This table covers 14 zinc-doped crystals. Its columns give the substitution energy, distance to the site's neighbours and change in volume per atom. The numbers come from LDA calculations run in CP2K.

```
crystal      crystal structure                      defect  substitution energy (eV)  mean distance to neighbours (Å)  change in volume (%)
CaF2                  fluorite  Zn-doped, cell of 24 atoms                       5.8                            2.234                  -2.1
CoNi3Si8                  Pmmm  Zn-doped, cell of 24 atoms                       3.3                            2.433                   3.8
CdSiP2                   I-42d  Zn-doped, cell of 32 atoms                       1.8                            2.314                   0.7
BSb                zinc blende  Zn-doped, cell of 54 atoms                       0.8                            2.426                   1.7
NaAlSi                  P4/nmm  Zn-doped, cell of 24 atoms                       0.7                            2.549                  -0.4
Al3BiSbAs                 P3m1  Zn-doped, cell of 24 atoms                       0.6                            2.537                  -0.8
Al2Ni                CdI2 type  Zn-doped, cell of 27 atoms                       0.4                            2.486                  -0.3
BiSb5Te6Se3                 Cm  Zn-doped, cell of 30 atoms                       0.3                            2.883                  -1.4
Ga3Sb2As                  P3m1  Zn-doped, cell of 24 atoms                       0.3                            2.506                  -0.8
GaInSb2                   P3m1  Zn-doped, cell of 36 atoms                       0.2                            2.587                  -1.6
GaIn2SbAs2                P3m1  Zn-doped, cell of 24 atoms                       0.2                            2.486                  -1.1
AlGaBiAs                   R3m  Zn-doped, cell of 28 atoms                       0.2                            2.554                  -0.7
CdSnS3                     R32  Zn-doped, cell of 40 atoms                      -0.2                            2.572                  -1.2
AlBSb2                     R3m  Zn-doped, cell of 28 atoms                      -1.8                            2.594                   2.0
```

There is a tendency in the table. Crystals with a larger distance to the site's neighbours generally show a lower substitution energy. It holds for most crystals, but not necessarily for all. Take Zn-doped NaAlSi and Zn-doped GaIn2SbAs2 as a counterexample. Their distance to the site's neighbours values are 2.549 Å and 2.486 Å. Their substitution energy values are 0.7 eV and 0.2 eV. So Zn-doped NaAlSi has the larger distance to the site's neighbours, but its substitution energy is higher. Here is one more case that does not follow the tendency. It concerns Zn-doped BiSb5Te6Se3 and Zn-doped CdSnS3. Zn-doped BiSb5Te6Se3 has a larger distance to the site's neighbours than Zn-doped CdSnS3 (2.883 Å and 2.572 Å). But Zn-doped BiSb5Te6Se3 has a higher substitution energy (0.3 eV and -0.2 eV). The substitution energy is highest for Zn-doped CaF2. Its value is 5.8 eV. The substitution energy is lowest for Zn-doped AlBSb2. Its value is -1.8 eV. The defect energies are for atoms exchanged with the pure elements. All of the defects are neutral.